Crystals of space group C222: shear modulus and lattice parameter c

This table covers 11 crystals of space group C222. Its columns give the shear modulus and lattice parameter c. The numbers come from Stillinger-Weber calculations run in LAMMPS 22 Jul 2025.

| crystal | shear modulus (GPa) | c (Å) |
|---|---|---|
| CdHg2Te3 | 16 | 6.467 |
| ZnCd3HgTe4Se | 20 | 6.308 |
| CdHg2Se3 | 23 | 6.075 |
| ZnCdHgSe3 | 25 | 5.928 |
| Zn3Te2Se | 28 | 5.977 |
| Zn6Te4SeS | 28 | 5.900 |
| Zn5TeSeS3 | 28 | 5.641 |
| CdHg2S3 | 29 | 5.853 |
| Zn3Te2S | 30 | 5.899 |
| Zn5Te2SeS2 | 31 | 5.762 |
| Cd6TeSeS4 | 34 | 5.963 |

There is a tendency in the table. Crystals with a higher shear modulus generally show a smaller lattice parameter c. It holds for most crystals, but not necessarily for all. Take Cd6TeSeS4 and Zn5TeSeS3 as a counterexample. Their shear modulus values are 34 GPa and 28 GPa. Their lattice parameter c values are 5.963 Å and 5.641 Å. So Cd6TeSeS4 has the higher shear modulus, but its lattice parameter c is larger.